**Calculated effective hole mass and band gap for crystals of three elements**

The table below lists the effective hole mass and band gap of 6 crystals of three elements, all calculated with LDA in CP2K 2026.2.

| crystal | structure | hole mass (mₑ) | band gap (eV) |
|---|---|---|---|
| Ga2InP3 | I-4m2 | 0.2 | 1.09 |
| B4AsP3 | Amm2 | 0.3 | 1.12 |
| Y2InN3 | Pmmm | 0.3 | 0.54 |
| MgPbSe2 | R3m | 0.8 | 1.19 |
| Mg4ZnO5 | I4/mmm | 0.8 | 2.62 |
| Al3BiO6 | R3 | 1.6 | 2.50 |

The largest band gap belongs to Mg4ZnO5 (2.62 eV), while Y2InN3 has the smallest (0.54 eV). Crystals with a larger band gap tend to have a larger effective hole mass as well. Compare Ga2InP3 and Y2InN3: the band gap is larger for Ga2InP3 (1.09 eV, against 0.54 eV), while the effective hole mass is smaller (0.2 mₑ, against 0.3 mₑ).